# Table of elastic constant C13, minimum optical phonon frequency and elastic constant C11 for crystals that contain cobalt

Below are the elastic constant C13, minimum optical phonon frequency and elastic constant C11 of 11 crystals that contain cobalt. All values were calculated with MACE-MPA-0 in MACE.

| crystal | C13 (GPa) | min. optical phonon at Γ (cm⁻¹) | C11 (GPa) |
|---|---|---|---|
| ZnCoTe2 (R-3m) | 46.2 | 59.27 | 101.96 |
| CoAgSn2 (P-3m1) | 51.8 | 95.46 | 112.22 |
| InCoCu (P6_3/mmc) | 56.3 | -31.75 | 182.63 |
| Sc2AlCo (P4/mmm) | 68.7 | 142.48 | 145.29 |
| TiAl3Co3W (R-3m) | 90.9 | -52.20 | 277.87 |
| CoNiGe4 (P4/nmm) | 91.3 | 60.00 | 173.54 |
| Co2NiCu (R3m) | 95.1 | 93.15 | 326.35 |
| VCo2Pt2Ge (P-6m2) | 106.3 | -26.37 | 233.83 |
| Co7Ni2 (P-31m) | 111.1 | 116.91 | 381.61 |
| Fe2Co3Pt3 (R3m) | 115.9 | 29.71 | 343.99 |
| Ta2Co3Ag (R-3m) | 147.4 | -46.24 | 340.62 |

On the whole, the elastic constant C11 rose with the elastic constant C13, though not in every case. A counterexample was Ta2Co3Ag compared with Co7Ni2. Its elastic constant C13 of 147.4 GPa exceeded the 111.1 GPa of Co7Ni2, but its elastic constant C11 of 340.62 GPa was lower than the 381.61 GPa of Co7Ni2. Ta2Co3Ag had the highest elastic constant C13, 147.4 GPa, and ZnCoTe2 the lowest, 46.2 GPa.

In the phonon table, negative frequencies stood for imaginary ones, which meant that the structure was not stable in this form.